# Calculated effective electron mass, minimum direct gap and mean nearest-neighbour distance of crystals that contain oxygen

This table reports calculated effective electron mass, minimum direct gap and mean nearest-neighbour distance for 8 crystals that contain oxygen. The calculations were made with WC in SIESTA. The mean atomic mass follows directly from the formula and does not depend on the calculations.

| crystal | structure | electron mass (mₑ) | minimum direct gap (eV) | mean nearest-neighbour distance (Å) | mean atomic mass (u) |
|---|---|---|---|---|---|
| MgZn3O4 | Amm2 | 0.22 | 1.38 | 1.94 | 35.6 |
| V2O5 | Cm | 3.73 | 1.46 | 1.73 | 26.0 |
| Sr2ZrPbO6 | Fm-3m | 0.36 | 2.34 | 2.24 | 57.0 |
| TaNbAg2O6 | R-3 | 0.43 | 1.49 | 2.07 | 58.6 |
| Sr3P2O8 | R-3m | 0.44 | 5.79 | 1.77 | 34.8 |
| SrHfTiPbO6 | F-43m | 0.65 | 2.53 | 2.14 | 61.7 |
| AlCuC2O6 | R-3 | 1.21 | 1.32 | 1.46 | 21.1 |
| HgSO4 | F-43m | 0.44 | 1.98 | 1.61 | 49.4 |

At 2.24 Å, the mean nearest-neighbour distance of Sr2ZrPbO6 is the largest in the set. The smallest mean nearest-neighbour distance belongs to AlCuC2O6, with 1.46 Å. Where one crystal has a larger mean nearest-neighbour distance than another, its mean atomic mass is in most cases higher too. Sr3P2O8 does not fit this tendency: its mean nearest-neighbour distance is larger than that of HgSO4 (1.77 Å against 1.61 Å), yet its mean atomic mass is lower (34.8 u against 49.4 u).